### Results for crystals that contain mercury: mean nearest-neighbour distance and Debye temperature

In SIESTA, we ran PW91 calculations on 6 crystals that contain mercury. The table holds the resulting mean nearest-neighbour distance and Debye temperature. Unlike the other columns, the mean atomic mass comes straight from the formula and not from the calculations.

```
crystal             mean nearest-neighbour distance (Å)  elastic Debye temperature (K)  mean atomic mass (u)
MgHg2N2 (P-3m1)                                    2.33                          260.6                    91
CdHgS2 (P3m1)                                      2.56                          188.7                    94
HgCdSe2 (P3m1)                                     2.67                          158.5                   118
Hg2SeS (R3m)                                       2.63                          145.4                   128
HgCdTe2 (P3m1)                                     2.85                          145.2                   142
HgTe (zinc blende)                                 2.87                          128.0                   164
```

Of all crystals in the table, MgHg2N2 has the highest Debye temperature (260.6 K), and HgTe has the lowest Debye temperature (128.0 K). If you sort the crystals by mean atomic mass, you get exactly the reverse of their order by Debye temperature, without exception.